Here we compare work function, density of states near the Fermi level and mean nearest-neighbour distance for 11 films with (100) faces. The values come from calculations with PBE, run in VASP.

| crystal | crystal structure | film | work function (eV) | DOS within 0.2 eV of the Fermi level (states/eV per atom) | mean nearest-neighbour distance (Å) |
|---|---|---|---|---|---|
| ZrHf5N6(100) | C2/m | 14.5 Å | 3.565 | 0.383 | 2.22 |
| CoNi3Si3Ge(100) | – | 8 Å, Ge at the surface | 4.913 | 0.441 | 2.30 |
| Al5Ni(100) | C2/m | 13.3 Å | 4.108 | 0.454 | 2.59 |
| TiIrO4(100) | I-4m2 | 3.9 Å | 6.166 | 0.500 | 1.87 |
| HfTiN2(100) | P4/nmm | 6.3 Å | 3.457 | 0.541 | 2.08 |
| AlCoNi3Si3(100) | – | 8 Å, Al at the surface | 4.477 | 0.650 | 2.30 |
| Mo2AsP(100) | Pmn2_1 | 9.9 Å | 4.370 | 0.657 | 2.43 |
| TiSi(100) | – | 7 Å, Ti at the surface | 3.891 | 0.724 | 2.63 |
| Ni3Sn(100) | Pmmn | 4.3 Å | 4.630 | 1.552 | 2.52 |
| AuPdPt2(100) | – | 9 Å, Au at the surface | 5.538 | 1.562 | 2.77 |
| PdPt(100) | C2/m | 9.1 Å | 5.492 | 2.174 | 2.76 |

The largest mean nearest-neighbour distance belongs to AuPdPt2(100) (2.77 Å). The smallest mean nearest-neighbour distance belongs to TiIrO4(100) (1.87 Å). Crystals with a higher density of states near the Fermi level mostly have a larger mean nearest-neighbour distance as well. The trend is not strict. Not every crystal fits. AlCoNi3Si3(100) has a higher density of states near the Fermi level than Al5Ni(100) (0.650 states/eV per atom against 0.454 states/eV per atom), but a smaller mean nearest-neighbour distance (2.30 Å against 2.59 Å).